**Point defects in crystals that contain tungsten compared by distance to the site's neighbours and change in volume per atom**

This table covers 7 point defects in crystals that contain tungsten and gives distance to the site's neighbours and change in volume per atom for each. The values come from SevenNet-l3i5 calculations run in SevenNet.

```
crystal,crystal structure,defect,mean distance to neighbours (Å),change in volume (%)
W2B,I4/mcm,"Bi-doped, cell of 24 atoms",2.88,2.5
NbAl6W,Cmmm,"Zn-doped, cell of 32 atoms",2.80,-0.1
Al10WMo,P312,"Si-doped, cell of 36 atoms",2.79,-0.5
TaW3Si7Ge,Cm,16.7% Ti,2.66,0.3
Ta2NbWC4,P3m1,"Bi-doped, cell of 32 atoms",2.45,2.6
WMoO6,P4mm,"F-doped, cell of 32 atoms",2.07,0.6
WMoN2,P3m1,25% Mn,1.84,-1.3
```

Change in volume per atom and distance to the site's neighbours show no clear relation in this table. No crystal in the table exceeds Bi-doped Ta2NbWC4 in change in volume per atom, at 2.6 %. None falls below WMoN2 with 25% Mn, at -1.3 %. Split the table. The 3 crystals that contain molybdenum average -0.4 % in change in volume per atom, the remaining ones 1.3 %.